Here we have 11 crystals of two elements, and the table gives their Debye temperatures as we calculate them with PBEsol in GPAW 26.7.0. One column is not a calculated result: the mean atomic mass, which we read off the formula.

```
crystal	mean atomic mass (u)	elastic Debye temperature (K)
MoB2 (P6_3/mmc)	39.19	895.68
NbB2 (P6/mmm)	38.18	882.57
VN (rock salt)	32.47	850.40
MnS (NiAs type)	43.50	483.17
GeS (R3m)	52.34	368.31
MgPd (R-3m)	65.36	281.27
Ca2Sn (antifluorite)	66.29	264.10
BaH2 (Pnma)	46.45	251.49
PdBi2 (I4/mmm)	174.79	151.11
Ba3Sr (Fm-3m)	124.90	111.69
Au2Se (Pn-3m)	157.64	46.73
```

Of all these crystals, Au2Se shows the lowest Debye temperature at 46.73 K, while MoB2 reaches 895.68 K, the highest Debye temperature here. When the mean atomic mass goes up, the Debye temperature mostly goes down.

Not every pair follows it. MoB2 has a mean atomic mass of 39.19 u and VN one of 32.47 u, but the Debye temperature of MoB2 is 895.68 K, which is higher than the 850.40 K of VN. Now look at MgPd and BaH2, which give another exception. The mean atomic mass of MgPd is higher (65.36 u versus 46.45 u), but its Debye temperature comes out higher than that of BaH2 (281.27 K versus 251.49 K).